**Results: formation energy and mean nearest-neighbour distance of crystals of four elements**

The table below lists the formation energy and mean nearest-neighbour distance of 9 crystals of four elements, as calculated with r2SCAN in VASP. Mean atomic masses were derived from the formulas and are not outputs of the calculations.

```
crystal      structure  mean atomic mass (u)  formation energy (eV/atom)  mean nearest-neighbour distance (Å)
Ga5InSbAs5        P3m1                    80                     −0.3618                               2.4883
Li2MoGeSe6         R-3                    66                     −0.4391                               2.5323
Al2In3As3P2        R3m                    69                     −0.4646                               2.4943
SnPb2Te2S        P-3m1                   137                     −0.4755                               3.0925
Sc5MnAl2C2      I4/mmm                    36                     −0.6120                               2.3634
Al4As2PN           I-4                    38                     −0.7753                               2.1254
Mg2ZnCuO4       P4/mmm                    30                     −2.0775                               2.1025
SrAl2SnO6       P4/mmm                    36                     −2.5446                               1.9870
Ca2TiSnO6       P4/mmm                    34                     −2.8901                               2.1019
```

When the crystals are compared in pairs, the one with the larger mean nearest-neighbour distance usually also has the higher formation energy. A counterexample is SnPb2Te2S, whose mean nearest-neighbour distance (3.0925 Å) is larger than that of Ga5InSbAs5 (2.4883 Å) but whose formation energy (−0.4755 eV/atom) is lower than the value for Ga5InSbAs5 (−0.3618 eV/atom).

Al4As2PN and Ca2TiSnO6 have nearly the same mean nearest-neighbour distance (2.1254 Å and 2.1019 Å) but clearly different formation energies (−0.7753 eV/atom and −2.8901 eV/atom). The smallest mean nearest-neighbour distance was calculated for SrAl2SnO6, 1.9870 Å, whereas SnPb2Te2S reaches the largest mean nearest-neighbour distance in the set, 3.0925 Å.